The table lists degree of spin polarisation near the Fermi level, net spin moment per atom and density of states near the Fermi level for 15 crystals that contain iron. All values were calculated with LDA in FLEUR MaX-R8.1. Before these calculations, the structures had been relaxed with rev-vdW-DF2.

\begin{tabular}{lrrrr}
\hline
crystal & structure & degree of spin polarisation (\%) & net moment per atom (μB) & DOS within 0.2 eV of the Fermi level (states/eV per atom) \\
\hline
LiFeH4 & Cmmm & 84 & 0.281 & 0.42 \\
FeAgH4 & Cmmm & 71 & 0.291 & 0.52 \\
TaFeTe4 & P2/m & 30 & 0.097 & 0.57 \\
FeBPN & P-6m2 & 9 & 0.284 & 0.63 \\
CrFeSe2 & P-4m2 & 6 & 0.609 & 0.64 \\
FeSbTe2S2 & P-6m2 & 10 & 0.206 & 0.68 \\
FeBi2Se4 & R-3m & 91 & 0.571 & 0.73 \\
NbFeSe4 & P-6m2 & 16 & 0.239 & 0.73 \\
FeTe & P4/nmm & 8 & 0.940 & 0.86 \\
Fe2TeSe & P4mm & 27 & 0.793 & 0.94 \\
FeTe & NiAs type & 16 & 0.762 & 0.94 \\
FeNiSe2 & P-4m2 & 41 & 0.292 & 0.97 \\
FeCuI4 & P2/m & 24 & 0.721 & 1.10 \\
NbFeTe2S2 & P-6m2 & 10 & 0.213 & 1.10 \\
TaFeTe2S2 & P-6m2 & 10 & 0.213 & 1.12 \\
\hline
\end{tabular}

Here the degree of spin polarisation near the Fermi level says little about the density of states near the Fermi level. No clear trend is seen. The degree of spin polarisation near the Fermi level is highest for FeBi2Se4 (91 %) and lowest for CrFeSe2 (6 %).

Some of these crystals exist only on paper. Calculations of this kind cannot tell which ones can be made.